## Calculated distance to the site's neighbours and substitution energy of copper-doped crystals

Calculations with HSE06 in the unnamed code were performed for 10 copper-doped crystals, and the resulting distance to the site's neighbours and substitution energy are collected in the table below.

| crystal | crystal structure | defect | mean distance to neighbours (Å) | substitution energy (eV) |
|---|---|---|---|---|
| GeO2 | Pbcn | Cu-doped, cell of 24 atoms | 1.91 | 6.5 |
| MoN | P6_3mc | Cu-doped, cell of 32 atoms | 2.21 | 2.6 |
| RuSi | CsCl type | Cu-doped, cell of 32 atoms | 2.50 | 3.3 |
| AlRu | CsCl type | Cu-doped, cell of 32 atoms | 2.54 | 2.8 |
| AlPt | P2_13 | Cu-doped, cell of 32 atoms | 2.63 | 1.6 |
| Ti2PdPt9 | P4/mmm | Cu-doped, cell of 24 atoms | 2.71 | 0.4 |
| PtMo3 | Pm-3n | Cu-doped, cell of 32 atoms | 2.72 | 1.0 |
| Ta3Au | Pm-3n | Cu-doped, cell of 32 atoms | 2.82 | 0.5 |
| Ag | P6_3/mmc | Cu-doped, cell of 36 atoms | 2.88 | 0.3 |
| Nb3Au2 | I4/mmm | Cu-doped, cell of 25 atoms | 2.99 | 0.5 |

In this set, the distance to the site's neighbours is largest for Cu-doped Nb3Au2 and smallest for Cu-doped GeO2, with values of 2.99 Å and 1.91 Å. Crystals with a larger distance to the site's neighbours mostly have a lower substitution energy. This does not hold for Cu-doped Ta3Au and Cu-doped Ti2PdPt9. The distance to the site's neighbours of Cu-doped Ta3Au is larger (2.82 Å against 2.71 Å), but its substitution energy is higher (0.5 eV against 0.4 eV). For the defect energies, neutral defects were assumed, and atoms were taken as exchanged with the pure elements.